**Crystals of space group I4/mmm: elastic constant C11 and formation energy**

This table gives calculated elastic constant C11 and formation energy for 13 crystals of space group I4/mmm. The method is PBEsol, and the calculations were done in VASP.

```
crystal     C11 (GPa)  formation energy (eV/atom)
K2SrNb2O7         282                      -2.749
K2MgH2F2           81                      -1.712
CaFe2As2          228                      -0.605
ZrV2C3            501                      -0.470
SrCu2Si2          183                      -0.400
ZnPb2TeSe2         84                      -0.372
LaAl4              99                      -0.342
K2MgH4             52                      -0.289
Li3Ag              38                      -0.131
GaAu2             134                      -0.126
ZrPb3              80                       0.017
GaIn2N3           351                       0.101
ZnCd2N2           179                       0.402
```

Between the formation energy and the elastic constant C11, this table shows no clear connection. The elastic constant C11 ranges from 38 GPa for Li3Ag to 501 GPa for ZrV2C3.